Here we list band gaps for 7 crystals that contain aluminium. The calculations used PBE+D3 and were run in CP2K 2026.2. Before these calculations, all structures had been relaxed with PBEsol. The mean atomic mass is not a calculated result. It follows from the formula.

```json
[
  {"crystal": "LiAlO2", "structure": "P4_12_12", "mean atomic mass (u)": 16.48, "band gap (eV)": 4.76},
  {"crystal": "La2AlGaO6", "structure": "R-3", "mean atomic mass (u)": 47.05, "band gap (eV)": 4.42},
  {"crystal": "RbAlO2", "structure": "Fd-3m", "mean atomic mass (u)": 36.11, "band gap (eV)": 3.42},
  {"crystal": "Al2InP3", "structure": "P3m1", "mean atomic mass (u)": 43.62, "band gap (eV)": 1.34},
  {"crystal": "Al2InN3", "structure": "P3m1", "mean atomic mass (u)": 35.13, "band gap (eV)": 1.22},
  {"crystal": "Al3InAs4", "structure": "Amm2", "mean atomic mass (u)": 61.93, "band gap (eV)": 1.16},
  {"crystal": "SrAl2InSb", "structure": "P3m1", "mean atomic mass (u)": 75.63, "band gap (eV)": 0.00}
]
```

The band gap is largest for LiAlO2 and smallest for SrAl2InSb. The values are 4.76 eV and 0.00 eV. Sorting by band gap roughly reverses the order by mean atomic mass. Crystals with a larger band gap mostly have a lower mean atomic mass. One exception is La2AlGaO6. It has a larger band gap than Al2InN3 (4.42 eV against 1.22 eV), but its mean atomic mass is higher (47.05 u against 35.13 u). Mean band gap: 0.93 eV for the 4 crystals that contain indium, 4.20 eV for the others.